Here we look at 13 zinc-doped crystals. For each one, the distance to the site's neighbours and change in volume per atom were calculated with MACE-MPA-0, using MACE.

```
crystal,crystal structure,defect,mean distance to neighbours (Å),change in volume (%)
AlGaIn2N4,Pm,"Zn-doped, cell of 32 atoms",2.128,1.6
Ni2B,I4/mcm,"Zn-doped, cell of 24 atoms",2.513,1.4
HfCoNiSi2,C2/m,"Zn-doped, cell of 30 atoms",2.380,0.9
VSi2,P6_422,"Zn-doped, cell of 27 atoms",2.603,0.8
LaAlSi,I4_1md,"Zn-doped, cell of 30 atoms",2.479,0.7
CaSc2SnO6,R3,"Zn-doped, cell of 40 atoms",2.328,0.3
AlCo2Si2,P-3m1,"Zn-doped, cell of 45 atoms",2.427,0.3
Li2AlPd,F-43m,"Zn-doped, cell of 32 atoms",2.644,0.2
Ge,P6_3/mmc,"Zn-doped, cell of 32 atoms",2.440,-0.2
Ba5Al5Pb,P-6m2,"Zn-doped, cell of 33 atoms",2.659,-0.3
In2Ag2Se3S,C2,"Zn-doped, cell of 32 atoms",2.467,-1.6
InAlN2,R3m,"Zn-doped, cell of 28 atoms",2.037,-1.7
Ga2InAs3,R3,"Zn-doped, cell of 24 atoms",2.475,-1.9
```

Of the crystals in the table, Zn-doped Ba5Al5Pb has the largest distance to the site's neighbours, at 2.659 Å, and Zn-doped InAlN2 has the smallest, at 2.037 Å. If you compare the distance to the site's neighbours with the change in volume per atom, you will not find any clear pattern here. Among the crystals in the table, 4 contain indium. Their mean distance to the site's neighbours is 2.277 Å, whereas the mean for the others is 2.497 Å. The distance to the site's neighbours of Zn-doped LaAlSi is 2.479 Å, very close to the 2.475 Å of Zn-doped Ga2InAs3. Their change in volume per atom, on the other hand, is quite different, at 0.7 % and −1.9 %.